Calculated density of states near the Fermi level and surface energy, films with (100) faces

I computed density of states near the Fermi level and surface energy for 7 films with (100) faces with PBEsol, using GPAW 26.7.0. The results are in the table.

| crystal | crystal structure | film | DOS within 0.2 eV of the Fermi level (states/eV per atom) | surface energy (J/m²) |
|---|---|---|---|---|
| BaCu2As2(100) | I4/mmm | 6.3 Å | 0.5 | 0.89 |
| Al6Ga(100) | C2/m | 9.4 Å | 0.4 | 1.03 |
| LaRhGe3(100) | I4mm | 4.4 Å | 0.7 | 1.17 |
| Ir2RuSi6(100) | I4/mmm | 5.9 Å | 0.5 | 1.44 |
| Co2Sb(100) | P4/nmm | 7.4 Å | 1.3 | 1.55 |
| Zr2N(100) | rutile | 8.1 Å | 1.0 | 2.60 |
| Fe2CoNi(100) | Pmma | 7.0 Å | 1.2 | 2.78 |

Where the surface energy is higher, the density of states near the Fermi level is mostly higher as well. Al6Ga(100) and BaCu2As2(100) go against this. Al6Ga(100) has the higher surface energy (1.03 J/m² against 0.89 J/m²), yet its density of states near the Fermi level is lower: 0.4 states/eV per atom against 0.5 states/eV per atom. Co2Sb(100) has the highest density of states near the Fermi level in the table, 1.3 states/eV per atom. Al6Ga(100) has the lowest, 0.4 states/eV per atom.